The work function and surface energy of films with (001) faces

The 10 films with (001) faces in the table below were calculated with PBEsol in PySCF, and for each we give the work function and surface energy.

| crystal | crystal structure | film | work function (eV) | surface energy (J/m²) |
|---|---|---|---|---|
| Ir(001) | fcc | 11.5 Å | 2.1 | 5.0 |
| LaS(001) | rock salt | 14.5 Å | 2.4 | 0.6 |
| EuS(001) | rock salt | 11.4 Å | 2.9 | 0.5 |
| Ta(001) | bcc | 8.2 Å | 3.9 | 2.8 |
| W2MoSi6(001) | C222 | 19.8 Å | 4.5 | 2.3 |
| Ru2SiGe(001) | P2_1 | 9.5 Å | 4.6 | 2.4 |
| ReTeS(001) | F-43m | 10.0 Å | 4.7 | 0.7 |
| Re2SiGe(001) | P2_1 | 9.7 Å | 4.8 | 2.4 |
| Ru(001) | fcc | 20.7 Å | 5.1 | 3.6 |
| NbS2(001) | I4_1/amd | 7.2 Å | 5.2 | 0.6 |

- Ir(001) has the highest surface energy in the table, at 5.0 J/m², and EuS(001) has the lowest surface energy, at 0.5 J/m².
- Knowing the surface energy of a crystal in this set says little about its work function.
- Averaged over the 4 crystals that contain sulfur, the surface energy is 0.6 J/m². For the remaining crystals it is 3.1 J/m².